Films with (100) faces, with calculated work function and surface energy

The following 16 films with (100) faces were calculated with r2SCAN in the unnamed code, and the table reports their work function and surface energy.

| crystal | crystal structure | film | work function (eV) | surface energy (J/m²) |
|---|---|---|---|---|
| VO2(100) | Pnma | 4.6 Å | 5.80 | 0.6 |
| CoCuGe2(100) | Pmn2_1 | 5.2 Å | 4.46 | 1.4 |
| LaPd2Sb2(100) | P4/nmm | 4.6 Å | 4.33 | 0.7 |
| La2InNi2(100) | P4/mbm | 3.8 Å | 2.34 | 1.0 |
| Hf4N3(100) | I4/mmm | 11.2 Å | 2.78 | 1.7 |
| W2MoSi4Ge2(100) | Fmm2 | 4.6 Å | 4.71 | 2.0 |
| NiRuSi2(100) | Pmn2_1 | 4.5 Å | 4.68 | 2.2 |
| IrRu2(100) | Immm | 5.4 Å | 4.79 | 3.1 |
| CaVO3(100) | Pnma | 10.6 Å | 4.07 | 0.9 |
| La2Ni2Sn(100) | P4/mbm | 7.5 Å | 2.47 | 1.1 |
| Ca2CuO3(100) | Immm | 6.5 Å | 2.85 | 1.5 |
| AlCuAg(100) | I4mm | 14.2 Å | 4.09 | 1.5 |
| NbW2CN2(100) | C2 | 12.1 Å | 3.57 | 3.2 |
| InSnBi(100) | I4mm | 3.6 Å | 4.04 | 0.3 |
| ZrAl3(100) | I4/mmm | 4.0 Å | 3.94 | 1.8 |
| AuSn4(100) | Ccce | 13.1 Å | 4.34 | 0.5 |

Of all entries, NbW2CN2(100) shows the highest surface energy (3.2 J/m²). At the other end stands InSnBi(100), with 0.3 J/m². Within this table, knowing the work function of a crystal gives little indication of its surface energy. AlCuAg(100) and InSnBi(100) have nearly the same work function (4.09 eV and 4.04 eV) but clearly different surface energies (1.5 J/m² and 0.3 J/m²).